The numbers in this table are calculated, not measured: density and volume per atom for 9 crystals that contain boron, from PBE runs in the unnamed plane-wave code. For the mean atomic mass, the formula is all we need, so it isn't a result of the calculations.

```
crystal,structure,mean atomic mass (u),density (g/cm³),volume per atom (Å³)
Li2B3,P6/mmm,9,1.70,9.1
SiB5,P4/mmm,14,2.35,9.7
Nb2PtB4,P-3m1,61,9.20,10.9
GaB2,fluorite,30,4.56,11.1
CaB3,I4/mmm,18,2.52,12.0
B2SbN,P6/mmm,39,4.14,15.8
Al3BAs4,P-4m2,49,3.87,21.0
Al3BSb2,Cmmm,56,4.29,21.6
Al5BAs6,P31m,50,3.80,21.7
```

The density runs from 1.70 g/cm³ for Li2B3 up to 9.20 g/cm³ for Nb2PtB4. On the whole, crystals with a higher mean atomic mass also have a higher density, though not every pair follows this. Al5BAs6 and GaB2 don't fit this. The mean atomic mass of Al5BAs6 is higher (50 u vs. 30 u), but its density of 3.80 g/cm³ is lower than the 4.56 g/cm³ of GaB2. For Al5BAs6, the heavier atoms are outweighed by a larger volume per atom: 21.7 Å³, compared with 11.1 Å³ for GaB2. That is why Al5BAs6 is the less dense of the two.

Expect slightly too low densities here, since PBE usually gives volumes slightly larger than measured.